Calculation setup: PBE+D3(BJ), code VASP. The table gives electron affinity, ionisation energy and minimum direct gap for 8 films that contain barium. Structures were not relaxed at this level but taken from a PBEsol relaxation.

| crystal | crystal structure | film | electron affinity (eV) | ionisation energy (eV) | minimum direct gap (eV) |
|---|---|---|---|---|---|
| Ba2Sn(010) | Pnma | 11.1 Å | 2.2 | 2.443 | 0.2 |
| Ba2CuO3(010) | Immm | 8.2 Å | 2.4 | 3.054 | 0.7 |
| BaGa2As2(010) | P2_1/c | 19.7 Å | 2.6 | 3.507 | 0.9 |
| BaZnAsF(100) | P4/nmm | 4.2 Å | 2.9 | 3.931 | 1.0 |
| BaSrPI(11-20) | R3m | 4.6 Å | 1.9 | 3.247 | 1.4 |
| Ba2PbO4(001) | I4/mmm | 6.6 Å | 2.1 | 3.711 | 1.9 |
| BaIF(100) | P4/nmm | 6.9 Å | 1.6 | 4.794 | 3.2 |
| BaCl2(010) | Pnma | 9.3 Å | 1.6 | 6.679 | 5.1 |

There is an inverse tendency between electron affinity and minimum direct gap. Where the electron affinity is larger, the minimum direct gap is mostly smaller. BaZnAsF(100) goes against this: its electron affinity is larger than that of Ba2Sn(010) (2.9 eV against 2.2 eV), yet its minimum direct gap is larger (1.0 eV against 0.2 eV).